## Calculated mean nearest-neighbour distance and elastic constant C33 of crystals of space group P3m1

The table lists 8 crystals of space group P3m1 with their mean nearest-neighbour distance and elastic constant C33. All values were calculated with PET-OMat-S in UPET. Not every crystal here is known to exist. Some are only hypothetical, and the calculations cannot tell which can be made.

| crystal | mean nearest-neighbour distance (Å) | C33 (GPa) |
|---|---|---|
| Zn6TeS5 | 2.3789 | 126 |
| Ti2TaNbCo8 | 2.4778 | 325 |
| AgRhIr2 | 2.7103 | 323 |
| Ta3NbNi8 | 2.4992 | 344 |
| MgCd2Se2S | 2.7662 | 107 |
| MoSiN2 | 1.8197 | 411 |
| SrAlCdSi2 | 2.7309 | 58 |
| MnFeCo | 2.4248 | 473 |

As a tendency, the mean nearest-neighbour distance is smaller in crystals whose elastic constant C33 is higher. Ta3NbNi8 and Zn6TeS5 go against this. Ta3NbNi8 has a higher elastic constant C33 (344 GPa against 126 GPa), yet its mean nearest-neighbour distance is larger (2.4992 Å against 2.3789 Å).